# Results for crystals that contain gallium: formation energy, volume per atom and density

This table lists the formation energy, volume per atom and density of 9 crystals that contain gallium. All values were calculated with PET-OMat-S in UPET.

```
crystal      structure  formation energy (eV/atom)  volume per atom (Å³)  density (g/cm³)
Ga4As3P           P3m1                       -0.34                23.047              4.8
SrAl3Ga           Cccm                       -0.28                22.294              3.5
AlGaAsP     I2_12_12_1                       -0.46                22.211              3.8
AlGa5P6           P3m1                       -0.46                20.899              3.7
Al3GaB2As6        P31m                       -0.16                20.142              4.3
GaIn3AsN3         P3m1                        0.10                17.683              6.2
GaB5As6             Cm                        0.06                15.435              5.1
Mn2GaInNi4        R-3m                       -0.20                12.959              8.5
YGaInN3           C2/m                       -0.44                12.747              6.8
```

Of all crystals here, Mn2GaInNi4 has the highest density: 8.5 g/cm³. SrAl3Ga has the lowest density: 3.5 g/cm³. Crystals with a higher density tend to have a smaller volume per atom.

Compare Ga4As3P with AlGa5P6. The density is 4.8 g/cm³ for Ga4As3P and 3.7 g/cm³ for AlGa5P6. By the tendency, you would expect the opposite of what we find: the volume per atom of Ga4As3P is larger, 23.047 Å³ against 20.899 Å³. The atoms of Ga4As3P are heavier on average than those of AlGa5P6: 67 u against 47 u. That is enough to make Ga4As3P the denser crystal, even with its larger volume per atom. Density is just mean atomic mass divided by volume per atom. The 3 crystals that contain indium have a mean density of 7.2 g/cm³. For the others the mean is 4.2 g/cm³.